Using Quantum ESPRESSO, the density of states near the Fermi level and formation energy of 11 crystals of space group R-3m were calculated with PBE. The results are set out in the table below. The mean atomic mass is not a result of the calculations. It follows directly from the chemical formula.

```
crystal     mean atomic mass (u)  DOS within 0.2 eV of the Fermi level (states/eV per atom)  formation energy (eV/atom)
Si4C                        24.9                                                       0.14                       0.289
Al5Ni2                      36.0                                                       0.42                      -0.257
Zr2V3N5                     40.5                                                       0.71                      -1.214
Zn4C3                       42.5                                                       0.62                       1.143
Al4Ni2RhRu                  53.7                                                       0.54                      -0.747
HfNb4C5                     61.0                                                       0.26                      -0.702
Zn2Cu3                      64.3                                                       0.26                      -0.007
ZrTiGe2                     71.1                                                       0.27                      -0.607
Cr3In2                      77.1                                                       1.06                       0.354
Hf3WC4                      95.9                                                       0.21                      -0.739
InAg2                      110.2                                                       0.33                       0.027
```

Of all the crystals listed, Cr3In2 has the highest density of states near the Fermi level (1.06 states/eV per atom) and Si4C the lowest (0.14 states/eV per atom). Knowing the density of states near the Fermi level of a crystal in this table tells us little about its formation energy.